# Crystals with the rock-salt structure: net spin moments per atom

The net spin moments per atom below were calculated for 8 crystals with the rock-salt structure with HSE06, using the unnamed code. Before these calculations, each structure was relaxed with PBEsol. Unlike the other columns, mean atomic mass is taken from the formula rather than calculated.

```json
[
  {"crystal": "CoO", "mean atomic mass (u)": 37.47, "net moment per atom (μB)": 1.500},
  {"crystal": "NdS", "mean atomic mass (u)": 88.15, "net moment per atom (μB)": 1.589},
  {"crystal": "MnTe", "mean atomic mass (u)": 91.27, "net moment per atom (μB)": 2.482},
  {"crystal": "NiO", "mean atomic mass (u)": 37.35, "net moment per atom (μB)": 1.000},
  {"crystal": "FeO", "mean atomic mass (u)": 35.92, "net moment per atom (μB)": 2.000},
  {"crystal": "FeTe", "mean atomic mass (u)": 91.72, "net moment per atom (μB)": 1.834},
  {"crystal": "MnO", "mean atomic mass (u)": 35.47, "net moment per atom (μB)": 2.500},
  {"crystal": "MnSe", "mean atomic mass (u)": 66.95, "net moment per atom (μB)": 2.488}
]
```

Net spin moment per atom ranges from 1.000 μB for NiO to 2.500 μB for MnO. Net spin moment per atom and mean atomic mass are not clearly related in these data.